For this exercise we take 9 crystals of four elements and tabulate their Debye temperature, bulk modulus and Poisson's ratio. Every value was calculated with PET-OMAD-S, using UPET 0.3.1.

| crystal | structure | elastic Debye temperature (K) | bulk modulus (GPa) | Poisson's ratio |
|---|---|---|---|---|
| Nb2FeRuSb2 | P-4m2 | 350.72 | 172.24 | 0.32 |
| ScAlInN3 | C2/m | 675.75 | 197.38 | 0.25 |
| Zr4TeSeN4 | C2/m | 433.33 | 145.84 | 0.29 |
| ZnCd3Te3Se | R3m | 175.38 | 44.07 | 0.34 |
| RbKW2O6 | Fm-3m | 564.31 | 207.06 | 0.25 |
| MgCd2Te2Se | P3m1 | 169.49 | 41.11 | 0.35 |
| La6AlInN2 | Fm-3m | 245.56 | 65.05 | 0.30 |
| K2Ca2SbAs | P4mm | 191.80 | 20.09 | 0.29 |
| GaInTeS | Pmn2_1 | 203.21 | 28.79 | 0.24 |

Of all the crystals listed, RbKW2O6 has the highest bulk modulus (207.06 GPa) and K2Ca2SbAs the lowest (20.09 GPa). As a general tendency, where the bulk modulus is higher, the Debye temperature is higher too. Compare ZnCd3Te3Se with GaInTeS. The bulk modulus of ZnCd3Te3Se is higher (44.07 GPa against 28.79 GPa), while its Debye temperature is lower (175.38 K against 203.21 K). A further case runs against the trend. For MgCd2Te2Se the bulk modulus is 41.11 GPa and for K2Ca2SbAs it is 20.09 GPa, so MgCd2Te2Se has the higher bulk modulus. Even so, the Debye temperature of MgCd2Te2Se, 169.49 K, is lower than the 191.80 K of K2Ca2SbAs.